Listed below are 11 crystals that contain potassium together with their band gap and maximum zone-centre phonon frequency without LO shift. These values were obtained from PBEsol calculations in the unnamed plane-wave code.

| crystal | structure | band gap (eV) | max. phonon at Γ, no LO shift (cm⁻¹) |
|---|---|---|---|
| KZnInH6 | P-6m2 | 1.162 | 1741.8 |
| KLuZnH6 | P3m1 | 0.867 | 1442.1 |
| K2Al2Sb2O7 | P-3m1 | 3.413 | 979.3 |
| KLiTa2O6 | R32 | 2.565 | 927.9 |
| K2TaNbO6 | Fm-3m | 1.797 | 899.0 |
| KScZr2O6 | P4/mmm | 1.696 | 830.1 |
| KSrZr2O6 | P4/mmm | 0.000 | 754.9 |
| KTi2PC | P4mm | 0.000 | 592.9 |
| K3Ta2NbSe9 | P4/mmm | 0.000 | 243.5 |
| K2ZnHgAs2 | P-6m2 | 0.000 | 194.4 |
| KCdSb | P4/nmm | 0.000 | 143.7 |

In general, crystals with a higher maximum zone-centre phonon frequency without LO shift also have a larger band gap, although the relation is not strict. One exception is KZnInH6, compared with KLiTa2O6. Although the maximum zone-centre phonon frequency without LO shift of KZnInH6 is higher (1741.8 cm⁻¹ against 927.9 cm⁻¹), its band gap (1.162 eV) is smaller than that of KLiTa2O6 (2.565 eV). The comparison of KLuZnH6 with K2TaNbO6 also runs counter to the tendency, since KLuZnH6 has a higher maximum zone-centre phonon frequency without LO shift than K2TaNbO6, 1442.1 cm⁻¹ against 899.0 cm⁻¹, but its band gap of 0.867 eV is smaller than the 1.797 eV found for K2TaNbO6. For the 5 crystals in the table that contain oxygen, the mean band gap amounts to 1.894 eV. The remaining crystals average 0.338 eV.